The minimum direct gap and volume per atom of crystals of space group P2_1/c

The table lists the minimum direct gap and volume per atom of 11 crystals of space group P2_1/c, calculated with HSE06+D3 in VASP. The mean atomic mass is given by the composition alone and requires no calculation of the crystal.

| crystal | mean atomic mass (u) | minimum direct gap (eV) | volume per atom (Å³) |
|---|---|---|---|
| SiTe2 | 94.43 | 2.04 | 34.68 |
| C5Br4 | 42.19 | 2.85 | 22.86 |
| C5Cl4 | 22.43 | 3.08 | 19.34 |
| TeH4CN2 | 21.46 | 4.26 | 14.96 |
| H3C4S3N | 14.66 | 1.47 | 14.19 |
| SiH3F | 10.02 | 7.64 | 13.64 |
| H4SeCN2 | 15.38 | 4.90 | 13.05 |
| C5F4 | 15.12 | 4.08 | 12.43 |
| H3C4O | 8.38 | 3.84 | 10.28 |
| HC2 | 8.34 | 3.26 | 9.70 |
| H7C11N | 8.06 | 2.92 | 9.29 |

On the whole, the mean atomic mass increases with the volume per atom, though the trend admits exceptions. Take H3C4S3N and H4SeCN2. The volume per atom of H3C4S3N is larger, 14.19 Å³ against 13.05 Å³, but its mean atomic mass, 14.66 u, is lower than that of H4SeCN2, 15.38 u. The 7 crystals that contain hydrogen have a mean volume per atom of 12.16 Å³. For the others, the mean is 22.33 Å³.